# Results for single layers: ionisation energy, band gap and electron affinity

I've put the ionisation energy, band gap and electron affinity of 6 single layers into the table below. The figures come from rev-vdW-DF2 calculations run in VASP 6.6.1.

| crystal | ionisation energy (eV) | band gap (eV) | electron affinity (eV) |
|---|---|---|---|
| Bi | 4.29 | 0.530 | 3.764 |
| AgBiCl2O | 4.96 | 0.919 | 4.043 |
| PbBi2Te4 | 5.58 | 1.015 | 4.567 |
| AgNO2 | 6.62 | 1.181 | 5.436 |
| ZrSn2Se6 | 6.03 | 0.220 | 5.807 |
| SnF4 | 10.84 | 3.906 | 6.938 |

The band gap ranges from 0.220 eV for ZrSn2Se6 up to 3.906 eV for SnF4. The table suggests that the band gap tends to be larger in crystals whose ionisation energy is higher, at least as a rule. ZrSn2Se6 has a higher ionisation energy than AgBiCl2O (6.03 eV against 4.96 eV), but its band gap, 0.220 eV, is smaller than that of AgBiCl2O, 0.919 eV.